### Minimum direct gap and effective hole mass of crystals that contain oxygen

For 6 crystals that contain oxygen, the minimum direct gap and effective hole mass were calculated with PW91 in ABINIT, and the table gathers the results. These calculations start from structures that had already been relaxed with PBE. The mean atomic mass is not a calculated result. It follows directly from the chemical formula.

| crystal | structure | mean atomic mass (u) | minimum direct gap (eV) | hole mass (mₑ) |
|---|---|---|---|---|
| ScAlO3 | R3c | 23.99 | 4.793 | 1.1 |
| YAlO3 | cubic perovskite | 32.78 | 3.474 | 0.8 |
| AlBiO3 | R3m | 56.79 | 3.028 | 1.4 |
| Ta2O5 | Cmmm | 63.13 | 2.836 | 2.3 |
| ZrHf2TiO8 | Cmm2 | 52.01 | 2.508 | 2.2 |
| AlInO3 | R3c | 37.96 | 2.299 | 2.7 |

Across the table, effective hole masses run from 0.8 mₑ for YAlO3 to 2.7 mₑ for AlInO3. Crystals with a larger minimum direct gap tend to have a smaller effective hole mass. ScAlO3 and YAlO3 do not fit the pattern. The minimum direct gap of ScAlO3, 4.793 eV, is larger than that of YAlO3, 3.474 eV, but its effective hole mass is larger: 1.1 mₑ versus 0.8 mₑ.